For 7 crystals that contain chlorine, the band gap and volume per atom were computed at the PBE level with the unnamed code. The table gives the results. The mean atomic mass is not a result of the calculations. It follows directly from the formula.

| crystal | structure | band gap (eV) | mean atomic mass (u) | volume per atom (Å³) |
|---|---|---|---|---|
| LiCl | rock salt | 6.3 | 21.2 | 17.1 |
| Li2BrCl | P-3m1 | 5.0 | 32.3 | 19.0 |
| PbBrCl | P-42_1m | 2.8 | 107.5 | 37.1 |
| RbTl5BrCl5 | Pmmm | 2.6 | 113.7 | 36.0 |
| InCl | Cmcm | 1.4 | 75.1 | 31.3 |
| In2BrCl | Amm2 | 1.3 | 86.2 | 32.8 |
| Cs4NbBiBr3Cl9 | Cm | 0.6 | 77.3 | 38.7 |

The band gap spans from 0.6 eV for Cs4NbBiBr3Cl9 to 6.3 eV for LiCl. The band gap and the volume per atom tend to move in opposite directions. Where the band gap is larger, the volume per atom is mostly smaller. Compare PbBrCl and InCl: the band gap is 2.8 eV for PbBrCl and 1.4 eV for InCl, while the volume per atom is 37.1 Å³ and 31.3 Å³. Against the tendency, the volume per atom of PbBrCl is larger.